For 9 films with (001) faces, the table gives electron affinity, mean nearest-neighbour distance and band gap. The values come from PBEsol calculations run in Quantum ESPRESSO 7.5.

<table>
<tr><th>crystal</th><th>crystal structure</th><th>film</th><th>electron affinity (eV)</th><th>mean nearest-neighbour distance (Å)</th><th>band gap (eV)</th></tr>
<tr><td>Co2GeSeS2(001)</td><td>P2_1</td><td>16.6 Å</td><td>4.94</td><td>2.2216</td><td>0.1</td></tr>
<tr><td>Cu2S(001)</td><td>P4_32_12</td><td>13.0 Å</td><td>3.65</td><td>2.2260</td><td>0.9</td></tr>
<tr><td>Ca3Mo3S4O8(001)</td><td>–</td><td>8 Å, S at the surface</td><td>4.86</td><td>1.9662</td><td>1.7</td></tr>
<tr><td>Al4GeO8(001)</td><td>C2/m</td><td>15.1 Å</td><td>4.59</td><td>1.7913</td><td>2.1</td></tr>
<tr><td>SiO2(001)</td><td>rutile</td><td>8.0 Å</td><td>4.21</td><td>1.6953</td><td>2.6</td></tr>
<tr><td>ScNbO4(001)</td><td>P2/c</td><td>7.6 Å</td><td>3.75</td><td>1.9126</td><td>2.8</td></tr>
<tr><td>MgO(001)</td><td>rock salt</td><td>6.3 Å</td><td>1.75</td><td>2.0978</td><td>3.5</td></tr>
<tr><td>KI(001)</td><td>–</td><td>8 Å, K at the surface</td><td>1.97</td><td>3.3795</td><td>3.8</td></tr>
<tr><td>NaBr(001)</td><td>rock salt</td><td>5.9 Å</td><td>2.18</td><td>2.9148</td><td>4.4</td></tr>
</table>

- Of all entries, Co2GeSeS2(001) has the largest electron affinity (4.94 eV) and MgO(001) the smallest (1.75 eV).
- As a rule, the entries with a larger band gap are those with a smaller electron affinity.
- Compare Al4GeO8(001) with Cu2S(001). Al4GeO8(001) has the larger band gap, 2.1 eV against 0.9 eV, and still its electron affinity of 4.59 eV is larger than the 3.65 eV of Cu2S(001).
- Likewise, NaBr(001) has a larger band gap than MgO(001), 4.4 eV compared with 3.5 eV, while its electron affinity is larger, with 2.18 eV for NaBr(001) and 1.75 eV for MgO(001).
- Averaged over the 3 crystals that contain sulfur, the electron affinity is 4.48 eV. The remaining crystals average 3.08 eV.